## Defect formation energy and maximum shift of a host atom for a set of point defects in crystals that contain zirconium

For 10 point defects in crystals that contain zirconium, we calculated the defect formation energy and maximum shift of a host atom with MACE-MPA-0, using MACE 0.3.16. The results are collected in the table.

```
crystal,crystal structure,defect,defect formation energy (eV),max. shift of a host atom (Å)
ZrHfCN,P3m1,"C-on-N antisite, cell of 36 atoms",1.84,0.014
ZrHf3,Pmm2,"Hf-on-Zr antisite, cell of 32 atoms",0.00,0.017
Zr3C2,R-3c,"C vacancy, cell of 29 atoms",1.85,0.076
ZrHfTi4N6,C2/m,"Ti vacancy (site 1 of 2), cell of 23 atoms",3.41,0.089
ZrCdN2,R-3m,"Cd-on-Zr antisite, cell of 28 atoms",5.77,0.169
ZrHfGe2O8,I-4,"Li interstitial, cell of 25 atoms",-0.38,0.185
ZrTi3O8,P2,"O vacancy (site 1 of 4), cell of 23 atoms",5.29,0.189
Zr2Hf3N5,R-3m,"N interstitial, cell of 31 atoms",2.77,0.312
ZrTiN2,P4/mmm,"O interstitial, cell of 33 atoms",-0.53,0.570
ZrN,NiAs type,"N interstitial, cell of 37 atoms",6.16,0.661
```

The defect formation energy and the maximum shift of a host atom vary here without any evident relation to each other. Averaged over the 5 crystals that contain hafnium, the defect formation energy comes to 1.53 eV. The other crystals average 3.71 eV. With 6.16 eV, the defect formation energy of the N interstitial in ZrN is the highest in this table. The defect formation energy of the O interstitial in ZrTiN2, −0.53 eV, is the lowest.

Each defect is neutral. Atoms added or removed are exchanged with the pure elements, and the energies are given on that basis.